I calculated the transverse speed of sound and shear modulus of 6 crystals that contain gallium with PBEsol in GPAW 26.7.0, and the table below lists the results.

```
crystal     structure  transverse speed of sound (km/s)  shear modulus (GPa)
GaAlP2          P-4m2                               3.9                   48
Li2Ga2SiGe      P-4m2                               3.2                   42
GaAlAs2         P-4m2                               3.0                   41
GaAlSb2         P-4m2                               2.5                   30
GaAuTe2         I-42d                               1.7                   21
Rb2GaInSe4      I-42m                               1.6                   13
```

If I sort the table by transverse speed of sound, it is also sorted by shear modulus, with no exception.